**Calculated Fermi velocity and density of states near the Fermi level of crystals that contain tungsten**

For 6 crystals that contain tungsten, Fermi velocity and density of states near the Fermi level were calculated with RPBE using Elk 10.4.9. The results are given below. Relaxation of the structures had been done separately with PBEsol.

```
crystal	mean Fermi velocity (×10⁵ m/s)	DOS within 0.2 eV of the Fermi level (states/eV per atom)
NbNiWMo (F-43m)	2.641	1.2
NbW (CsCl type)	8.357	0.6
Ru2W (I4/mmm)	2.409	1.5
WMo2 (I4/mmm)	7.177	0.6
WN (zinc blende)	4.817	0.9
Ta2W (I4/mmm)	5.404	0.9
```

The data show a tendency for density of states near the Fermi level to decrease as Fermi velocity increases: entries with a higher Fermi velocity mostly have a lower density of states near the Fermi level.